Computed band gaps for crystals of space group P3m1 that contain nitrogen

For this table we took 6 crystals of space group P3m1 that contain nitrogen and ran vdW-DF2 calculations in SIESTA 5.4.2 to get their band gaps. Before any of this, the crystal structures had been relaxed with PBE. Unlike the other columns, the mean atomic mass needed no calculation, since the formula fixed it.

```
crystal    mean atomic mass (u)  band gap (eV)
Sc2Al3BN6                  22.1          2.515
Y2Al3BN6                   29.5          2.039
Ga2InB3N6                  30.9          0.744
Al3In2BN6                  33.8          0.395
MgSnN2                     42.8          0.000
Ga2PN                      46.1          0.000
```

There was a rough trend the other way round: a larger band gap tended to come with a lower mean atomic mass. We grouped together the 3 crystals that contain aluminium. Their band gap averaged 1.650 eV, while the other crystals averaged 0.248 eV.